This table holds maximum zone-centre phonon frequency without LO shift and density for 15 crystals that contain tantalum. The values come from MACE-MPA-0 calculations in MACE.

| crystal | max. phonon at Γ, no LO shift (cm⁻¹) | density (g/cm³) |
|---|---|---|
| Na3TaH6O7 (R3) | 3177.0 | 3.456 |
| TaSbP2O10 (P4mm) | 1147.3 | 4.031 |
| NaCa2Ta3O10 (P4/mmm) | 919.3 | 5.766 |
| La2YTaO7 (Cmmm) | 695.7 | 6.628 |
| ZrHf2TaO8 (Amm2) | 652.4 | 9.333 |
| TaMo7N8 (P3m1) | 634.5 | 9.882 |
| Ba3TaSn2O9 (P4/mmm) | 579.8 | 7.283 |
| Ta2VCN2 (Pm) | 571.6 | 11.512 |
| ZrTaSi2 (Pm) | 412.0 | 8.320 |
| HfTa2NbAl2Co6 (P3m1) | 406.5 | 10.698 |
| TiTaNbRu3 (P4mm) | 266.8 | 11.088 |
| TaFe3 (Fm-3m) | 228.2 | 11.134 |
| TiTaRu2 (Heusler) | 227.7 | 11.790 |
| HfTaNi6 (P-6m2) | 226.5 | 11.706 |
| Ta3NbRu4 (I4/mmm) | 205.7 | 13.339 |

Ta3NbRu4 has the highest density in the table (13.339 g/cm³), and Na3TaH6O7 has the lowest (3.456 g/cm³). As a rule, a higher density goes with a lower maximum zone-centre phonon frequency without LO shift in this table. ZrHf2TaO8 runs against this: its density is higher than that of Ba3TaSn2O9 (9.333 g/cm³ against 7.283 g/cm³), but its maximum zone-centre phonon frequency without LO shift is higher (652.4 cm⁻¹ against 579.8 cm⁻¹).